Calculated elastic constant C13 and mean nearest-neighbour distance of crystals of space group P4/mmm

For 14 crystals of space group P4/mmm, the elastic constant C13 and mean nearest-neighbour distance were calculated with MACE-MPA-0, using MACE, and are collected in the table.

| crystal | C13 (GPa) | mean nearest-neighbour distance (Å) |
|---|---|---|
| LiGaO2 | 96 | 1.9407 |
| FeCo2SnC | 136 | 2.0675 |
| Mg5HgO6 | 70 | 2.1006 |
| NdGdV2O6 | 138 | 2.1240 |
| Ca2ZrTaO6 | 86 | 2.1866 |
| Ba2ZnHgO4 | 28 | 2.1979 |
| InAlN2 | 159 | 2.2061 |
| SrCaCd2O4 | -4 | 2.3030 |
| AlNi2Si | 174 | 2.4641 |
| Fe6NiPt | 191 | 2.5097 |
| TaAlCo2 | 184 | 2.5299 |
| TaNbCo6 | 187 | 2.5806 |
| Cu2AgIr | 152 | 2.6402 |
| TaW2Mo | 223 | 2.7702 |

In general, the mean nearest-neighbour distance is larger where the elastic constant C13 is higher. An exception is seen for FeCo2SnC and SrCaCd2O4: FeCo2SnC has the higher elastic constant C13 of the two (136 GPa against -4 GPa), yet its mean nearest-neighbour distance is smaller (2.0675 Å against 2.3030 Å). Another exception is found for LiGaO2 and Ba2ZnHgO4. Although LiGaO2 has the higher elastic constant C13 (96 GPa against 28 GPa), its mean nearest-neighbour distance of 1.9407 Å is smaller than that of Ba2ZnHgO4 (2.1979 Å). The 6 crystals that contain oxygen have a mean elastic constant C13 of 69 GPa, against 176 GPa for the remaining crystals.